# Calculated minimum direct gap and effective hole mass for crystals that contain silicon

For 8 crystals that contain silicon, the minimum direct gap and effective hole mass were calculated with PBE using Quantum ESPRESSO. The values are given below. The mean atomic mass in the table is not a result of the calculations but follows directly from the formula.

| crystal | structure | minimum direct gap (eV) | mean atomic mass (u) | hole mass (mₑ) |
|---|---|---|---|---|
| Si4SnC5 | I-4m2 | 1.2 | 29.11 | 0.528 |
| Ga2SiO5 | Pnma | 3.3 | 30.94 | 3.084 |
| Zr2TiSiO8 | I-4m2 | 3.5 | 32.20 | 4.287 |
| Si5PbN8 | I-4 | 2.2 | 32.83 | 1.290 |
| Si2Ge3SnN8 | Pm | 2.1 | 36.06 | 1.579 |
| Hf2SiGeO8 | Cmm2 | 2.6 | 48.81 | 2.121 |
| SiGe | P2_1/m | 0.7 | 50.36 | 0.133 |
| Hf2SiSnO8 | Cmm2 | 2.8 | 52.65 | 2.042 |

The largest effective hole mass in the table is found for Zr2TiSiO8 (4.287 mₑ), and the smallest effective hole mass for SiGe (0.133 mₑ). A larger effective hole mass mostly goes together with a larger minimum direct gap in this table. An exception is found for Si2Ge3SnN8 and Si5PbN8: Si2Ge3SnN8 has the larger effective hole mass of the two (1.579 mₑ against 1.290 mₑ), yet its minimum direct gap is smaller (2.1 eV against 2.2 eV). Averaged over the 4 crystals that contain oxygen, the effective hole mass comes to 2.883 mₑ, while the other crystals give a mean of 0.883 mₑ.